Below are minimum direct gap, electron affinity and ionisation energy of 12 single layers. All values were calculated with PBEsol+D3(BJ) in SIESTA.

| crystal | minimum direct gap (eV) | electron affinity (eV) | ionisation energy (eV) |
|---|---|---|---|
| ZnH2O2 | 2.8 | 1.16 | 3.935 |
| CaH2O2 | 4.2 | 0.63 | 4.863 |
| Bi3SbTe6 | 1.2 | 4.14 | 5.170 |
| Bi2Te3 | 1.3 | 4.17 | 5.330 |
| InTe | 2.0 | 3.64 | 5.435 |
| Bi2Se3 | 1.4 | 4.94 | 5.963 |
| BN | 4.5 | 1.49 | 6.012 |
| Bi2S3 | 1.5 | 5.12 | 6.252 |
| Hg3SiPb2Cl18 | 1.1 | 6.17 | 7.282 |
| Zn3SiPb2Cl18 | 1.3 | 6.19 | 7.489 |
| Mg3SiPb2Cl18 | 1.4 | 6.25 | 7.672 |
| ZnCdCl4 | 4.4 | 3.48 | 7.890 |

Minimum direct gap spans from 1.1 eV for Hg3SiPb2Cl18 to 4.5 eV for BN. A larger minimum direct gap generally goes with a smaller electron affinity here, though not in every case. Mg3SiPb2Cl18 and Bi3SbTe6 go against this: Mg3SiPb2Cl18 has the larger minimum direct gap (1.4 eV against 1.2 eV) but the larger electron affinity (6.25 eV against 4.14 eV). The 4 crystals that contain bismuth have a mean minimum direct gap of 1.4 eV, the rest 2.7 eV.